# Calculated mean nearest-neighbour distance and density of crystals that contain titanium

The table lists the calculated mean nearest-neighbour distance and density of 16 crystals that contain titanium, obtained with PET-OMAD-S in UPET. Unlike the other quantities, the mean atomic mass is taken from the formula rather than calculated. Calculations of this kind do not show whether all of these crystals can be made, and some exist only on paper.

```
crystal       structure  mean atomic mass (u)  mean nearest-neighbour distance (Å)  density (g/cm³)
TiRuTe     half-Heusler                  92.2                                 2.63              8.2
TiPbS3             P4mm                  70.2                                 2.40              5.2
HfTiWC            P-6m2                 105.6                                 2.34             12.0
Ti2NbVN4           Pmmm                  37.0                                 2.08              6.5
LaTiSi2          Pmn2_1                  60.7                                 2.61              5.3
Ti2CN             P-6m2                  30.4                                 2.04              4.4
TiRu2W           P4/mmm                 108.5                                 2.62             12.6
Ti4VCN4            Immm                  31.0                                 2.09              5.6
Ti3Ni              R-3m                  50.6                                 2.64              5.7
ZrTiW2Si4          Pmm2                  77.4                                 2.56              8.3
TiZnO3           I4/mcm                  32.2                                 1.97              5.2
Ti2PBr            P-6m2                  51.7                                 2.51              5.3
Ti4C3N             R-3m                  30.2                                 2.12              5.1
Ti3Nb2N5         I4/mmm                  39.9                                 2.11              6.8
TiTaMo4            P2/m                 102.1                                 2.68             10.8
Ti4WC5             R-3m                  43.5                                 2.15              7.3
```

Mean atomic mass and mean nearest-neighbour distance tend to rise together, a higher mean atomic mass mostly going with a larger mean nearest-neighbour distance. Although the mean atomic mass of HfTiWC is higher than that of Ti3Ni (105.6 u against 50.6 u), its mean nearest-neighbour distance is smaller (2.34 Å against 2.64 Å). Of the crystals listed, TiTaMo4 has the largest mean nearest-neighbour distance (2.68 Å) and TiZnO3 the smallest mean nearest-neighbour distance (1.97 Å).